Crystals that contain silicon: Young's modulus, bulk modulus and density

Calculations with SevenNet-l3i5, performed in SevenNet 0.13.0, provide the Young's modulus, bulk modulus and density of 16 crystals that contain silicon, which are shown in the table.

| crystal | Young's modulus (GPa) | bulk modulus (GPa) | density (g/cm³) |
|---|---|---|---|
| Ni3PtSi2Pb2 (Pm) | 71 | 84.68 | 10.51 |
| MgZnSi2GeO8 (Cm) | 142 | 95.85 | 3.99 |
| Si5Sn (P3m1) | 94 | 69.06 | 3.16 |
| PdPt2RuSi4 (Pm) | 109 | 158.51 | 9.80 |
| CsKSiF6 (F-43m) | 13 | 15.41 | 3.13 |
| Cu2SiO3 (Cmc2_1) | 47 | 51.43 | 4.47 |
| Zn3Si2GeP6 (P31m) | 66 | 60.07 | 3.53 |
| NiPd2PtSi4 (Pm) | 102 | 151.06 | 8.29 |
| PtIrSi (half-Heusler) | 131 | 232.51 | 14.90 |
| Ti2TaSi4Ge2 (P2) | 178 | 144.57 | 6.57 |
| TiVSi2Ge2 (F222) | 182 | 135.33 | 5.82 |
| Si3Ge (P-4m2) | 113 | 85.58 | 3.07 |
| InFe6Si (R-3m) | 89 | 160.12 | 7.93 |
| Si5Sn2Pb (Pm) | 66 | 53.22 | 4.47 |
| CoNiIrSi6 (I4mm) | 94 | 167.16 | 6.38 |
| ZrHfSiGeO8 (I-4m2) | 228 | 202.28 | 5.95 |

Crystals with a higher density tend to have a higher bulk modulus as well, although the relation is not strict. Not every pair follows this rule. With 10.51 g/cm³ against 5.95 g/cm³, Ni3PtSi2Pb2 has a higher density than ZrHfSiGeO8, but its bulk modulus is lower: 84.68 GPa compared with 202.28 GPa. If the table is divided into the 4 crystals that contain platinum and the others, the mean density of the two groups is 10.88 g/cm³ and 4.87 g/cm³ respectively.